For this screening we calculated the work function, surface energy, maximum atomic spin moment and density of states near the Fermi level of 6 films that contain palladium using LDA as implemented in SIESTA, and the results are collected in the table.

```
crystal	crystal structure	film	work function (eV)	surface energy (J/m²)	max. spin moment of an atom (μB)	DOS within 0.2 eV of the Fermi level (states/eV per atom)
MnPdGe(10-10)	P-62m	10.0 Å	4.7	1.9	3.4	0.50
NiPd(10-10)	R-3m	5.3 Å	5.1	2.5	0.9	1.72
FeNiPd(010)	Imm2	8.8 Å	4.6	2.9	3.1	1.06
CoNiPd2(110)	Pmmm	4.3 Å	5.4	2.2	1.9	1.46
Fe2PdPt(110)	Pmmm	6.5 Å	5.2	2.4	3.0	0.87
CoNi2Pd3(100)	C2/m	12.8 Å	5.3	2.0	1.9	1.32
```

The maximum atomic spin moment spans from 0.9 μB for NiPd(10-10) up to 3.4 μB for MnPdGe(10-10). Sorting the table by density of states near the Fermi level shows that the maximum atomic spin moment mostly goes the other way, so a higher density of states near the Fermi level tends to go with a smaller maximum atomic spin moment. Compare FeNiPd(010) with Fe2PdPt(110): the density of states near the Fermi level is higher for FeNiPd(010) (1.06 states/eV per atom against 0.87 states/eV per atom), while the maximum atomic spin moment is larger (3.1 μB against 3.0 μB).